### Table of minimum direct gaps for crystals that contain gallium

The table lists the minimum direct gaps of 18 crystals that contain gallium, calculated with HSE06 in VASP 6.6.1. The geometries come from an earlier relaxation with r2SCAN. Unlike the other columns, the mean atomic mass is fixed by the formula and was not calculated.

| crystal | mean atomic mass (u) | minimum direct gap (eV) |
|---|---|---|
| TaGaO4 (C2/m) | 52.4 | 6.1 |
| ScGaCu2O4 (Imm2) | 38.2 | 3.0 |
| Y2AlGa3N6 (Cm) | 41.5 | 2.9 |
| YSc2GaN4 (R-3m) | 38.1 | 2.5 |
| Sc5GaN6 (C2/m) | 31.5 | 2.5 |
| Al3Ga2P5 (I-4m2) | 37.5 | 2.4 |
| AlGaAsP (I2_12_12_1) | 50.7 | 2.2 |
| AlGaIn2P4 (P-4m2) | 56.3 | 2.2 |
| Al2Ga6AsP7 (P3m1) | 47.8 | 2.2 |
| Ga2AsP (Pmn2_1) | 61.3 | 2.1 |
| Ga2InN3 (Imm2) | 49.4 | 1.9 |
| AlGa2In2P5 (R3m) | 55.1 | 1.8 |
| Al3GaSbAs3 (R3m) | 62.1 | 1.0 |
| AlGa4In3As8 (Pm) | 78.1 | 0.7 |
| Ga5BAs6 (P3m1) | 67.4 | 0.7 |
| Ga7Sb2P5 (R3m) | 63.3 | 0.6 |
| Ga2In3As5 (R3m) | 85.9 | 0.4 |
| Ga6Sb2AsP3 (P3m1) | 69.1 | 0.3 |

The minimum direct gap is largest for TaGaO4, at 6.1 eV, and smallest for Ga6Sb2AsP3, at 0.3 eV. Crystals with a higher mean atomic mass generally have a smaller minimum direct gap, though not without exception. TaGaO4 and Al3Ga2P5 run against this trend. The mean atomic mass of TaGaO4 is higher (52.4 u versus 37.5 u), while its minimum direct gap is larger (6.1 eV versus 2.4 eV). Splitting the table, the 3 crystals that contain antimony give a mean minimum direct gap of 0.6 eV, while the others give 2.2 eV.